The table below gives the band gaps of 6 crystals that contain fluorine, which I calculated with mBJ in VASP 6.6.1. The crystal structures were relaxed beforehand with LDA. Note on the table: the mean atomic mass is taken from the formula and is not a calculated quantity.

| crystal | band gap (eV) | mean atomic mass (u) |
|---|---|---|
| RbNiF3 (cubic perovskite) | 6.1 | 40.2 |
| CsPbF3 (cubic perovskite) | 3.6 | 79.4 |
| CdCuF4 (P4/mmm) | 3.5 | 42.0 |
| RbZnF3 (cubic perovskite) | 6.8 | 41.6 |
| RbMgF3 (cubic perovskite) | 10.9 | 33.4 |
| Ba2ScGaO4F2 (I4/mmm) | 5.0 | 49.1 |

As a rule, a larger band gap goes with a lower mean atomic mass here, with some exceptions. CsPbF3 goes against this. Its band gap is larger than that of CdCuF4 (3.6 eV against 3.5 eV), yet its mean atomic mass is higher (79.4 u against 42.0 u).